The table lists the band gaps of 12 crystals of space group Pmm2 that contain oxygen. The values were calculated with LAK in VASP. Structure relaxation was done earlier, with PBEsol. The mean atomic mass comes from the formula alone, not from the calculations.

| crystal | mean atomic mass (u) | band gap (eV) |
|---|---|---|
| LiBTeO | 40.34 | 0.000 |
| NaLiTa2O6 | 48.78 | 2.944 |
| Ca2LaTaO6 | 49.60 | 2.478 |
| KLiTa2O6 | 50.39 | 2.872 |
| Ba2HfTiO6 | 59.70 | 2.888 |
| CsLiTa2O6 | 59.77 | 3.539 |
| NbPb2AsO6 | 67.82 | 0.000 |
| Ba2LaTaO6 | 69.05 | 3.533 |
| HfTiPb2O6 | 73.68 | 2.920 |
| VPb2BiO6 | 77.03 | 1.075 |
| TaRuPb2O6 | 79.24 | 0.000 |
| KTlSeO | 84.61 | 0.000 |

A similar mean atomic mass does not mean a similar band gap. NbPb2AsO6 and Ba2LaTaO6 have a mean atomic mass of 67.82 u and 69.05 u, but a band gap of 0.000 eV and 3.533 eV. These crystals show no clear trend in the band gap with the mean atomic mass. The table holds 6 crystals that contain tantalum. The mean band gap is 2.561 eV for these and 1.147 eV for the rest.